Defect formation energy and maximum shift of a host atom of point defects in crystals that contain nitrogen

Calculated values only: defect formation energy and maximum shift of a host atom of 11 point defects in crystals that contain nitrogen, obtained with UPET at the PET-MAD-S 1.6 level.

| crystal | crystal structure | defect | defect formation energy (eV) | max. shift of a host atom (Å) |
|---|---|---|---|---|
| GaN | wurtzite | Ga interstitial, +1% biaxial strain in the (0001) plane, cell of 37 atoms | 8.56 | 0.82 |
| TiMoN | P31m | Mo interstitial, cell of 28 atoms | 6.45 | 2.00 |
| GaAlN2 | P3m1 | Al interstitial, +2% biaxial strain in the (0001) plane, cell of 33 atoms | 5.72 | 1.53 |
| Zr2TaNbN4 | P-6m2 | C interstitial, cell of 33 atoms | 5.37 | 0.70 |
| Al2Ga2AsN3 | Cm | Al vacancy (next to 4 N), cell of 31 atoms | 5.09 | 0.89 |
| Nb2WCN2 | P3m1 | Nb vacancy (next to 3 C and 3 N), cell of 23 atoms | 3.62 | 0.10 |
| ZrTiN2 | Cmmm | N vacancy (site 2 of 4), cell of 31 atoms | 2.86 | 0.06 |
| HfTaN2 | P-6m2 | N vacancy, cell of 35 atoms | 2.62 | 0.05 |
| ZrTaCN | R3m | N vacancy, cell of 27 atoms | 2.41 | 0.05 |
| HfTiMo2N2 | Pm | B interstitial, cell of 25 atoms | 0.16 | 0.16 |
| AlGaIn2N4 | I-4 | Ga-on-In antisite (site 1 of 2), cell of 32 atoms | -0.79 | 0.15 |

In general, defect formation energy and maximum shift of a host atom go up together here, with a few departures. The N vacancy in ZrTiN2 and the B interstitial in HfTiMo2N2 go against this: the N vacancy in ZrTiN2 has the higher defect formation energy (2.86 eV against 0.16 eV), yet its maximum shift of a host atom is smaller, 0.06 Å against 0.16 Å. For these neutral defects, energies are taken with atoms exchanged with the pure elements.